Below are maximum zone-centre phonon frequency without LO shift, mean nearest-neighbour distance, minimum optical phonon frequency and density of 10 crystals that contain silicon, all computed with PET-OMat-S using UPET.

```
crystal,structure,"max. phonon at Γ, no LO shift (cm⁻¹)",mean nearest-neighbour distance (Å),min. optical phonon at Γ (cm⁻¹),density (g/cm³)
Ta2WSi3,Cmcm,436,2.521,-59.90,10.68
ZrHf2NbSi4,Pmmm,359,2.679,-58.82,7.80
Pd4PtRuSi6,I-42m,434,2.461,-101.46,7.65
Co3Si2Ge,Cmmm,331,2.403,17.95,7.43
ZrNiSi2,Pmm2,467,2.459,-49.66,5.61
NbV3Si4,Pmmm,442,2.527,-128.12,5.40
ZrVSi2,Cmmm,371,2.552,-41.64,5.27
HfSi2GeO8,P3m1,1183,1.665,-122.72,2.85
NaSr2SiI,P4mm,252,3.067,41.37,2.67
CaAl2Si2,P4mm,383,2.622,94.29,2.08
```

Broadly, a crystal with a higher maximum zone-centre phonon frequency without LO shift has a lower minimum optical phonon frequency. An exception: ZrNiSi2 has the higher maximum zone-centre phonon frequency without LO shift (467 cm⁻¹ against 434 cm⁻¹ for Pd4PtRuSi6) but a higher minimum optical phonon frequency (-49.66 cm⁻¹ against -101.46 cm⁻¹). Compared with ZrHf2NbSi4, CaAl2Si2 too has a higher maximum zone-centre phonon frequency without LO shift (383 cm⁻¹ to 359 cm⁻¹) and yet a higher minimum optical phonon frequency (94.29 cm⁻¹ to -58.82 cm⁻¹). Values of minimum optical phonon frequency run from -128.12 cm⁻¹ (NbV3Si4) up to 94.29 cm⁻¹ (CaAl2Si2).

The table reports imaginary frequencies as negative numbers. Where they occur, the structure is not stable in this form.